This table presents the band gaps of 10 crystals that contain tellurium. The values were computed with PBEsol using SIESTA. The underlying structures are those obtained from an earlier relaxation with PBE. Unlike the other columns, the mean atomic mass is determined by the formula alone and was not calculated.

| crystal | mean atomic mass (u) | band gap (eV) |
|---|---|---|
| Pb2TeSe (P4/mmm) | 155 | 0.23 |
| CaZrTe3 (P6_3/mmc) | 103 | 0.00 |
| Zn6TeCN2 (Pmn2_1) | 56 | 0.67 |
| Mn2InCuTe4 (I-42m) | 100 | 0.83 |
| Li2ScTaTe4 (P2/m) | 94 | 0.00 |
| Ga2TeSe (Pbcm) | 87 | 0.17 |
| MnCdTe2 (Pmmm) | 106 | 0.00 |
| SrAl4PbTe8 (P422) | 102 | 1.44 |
| AgInTe2 (R3m) | 119 | 0.00 |
| Li2Mg3As2Te (P4/mmm) | 46 | 0.00 |

The mean atomic mass and the band gap show no evident connection across these crystals. A similar mean atomic mass does not imply a similar band gap: CaZrTe3 and SrAl4PbTe8 have mean atomic masses of 103 u and 102 u but band gaps of 0.00 eV and 1.44 eV.

Band gaps calculated with PBEsol are usually smaller than measured ones.